This table summarises the net spin moment per atom and Fermi velocity of 6 elemental crystals. Each value comes from a PW91 calculation run in FLEUR. Structural relaxation was carried out separately, using PBEsol, before the properties were calculated.

| crystal | net moment per atom (μB) | mean Fermi velocity (×10⁵ m/s) |
|---|---|---|
| Ni (P6_3/mmc) | 0.626 | 2.2 |
| Ni (bcc) | 0.509 | 2.8 |
| Co (P6_3/mmc) | 1.599 | 3.3 |
| Co (bcc) | 1.698 | 3.3 |
| Co (fcc) | 1.610 | 3.8 |
| Fe (bcc) | 2.089 | 4.2 |

On the whole, the net spin moment per atom tends to rise with the Fermi velocity. For Ni (bcc) and Ni (P6_3/mmc) the pattern is reversed: Ni (bcc) has the higher Fermi velocity (2.8 ×10⁵ m/s vs 2.2 ×10⁵ m/s) but the smaller net spin moment per atom (0.509 μB vs 0.626 μB). Averaged over the 3 crystals that contain cobalt, the net spin moment per atom is 1.636 μB. The remaining crystals average 1.075 μB. In terms of net spin moment per atom, the extremes are Fe (2.089 μB) and Ni (bcc) (0.509 μB).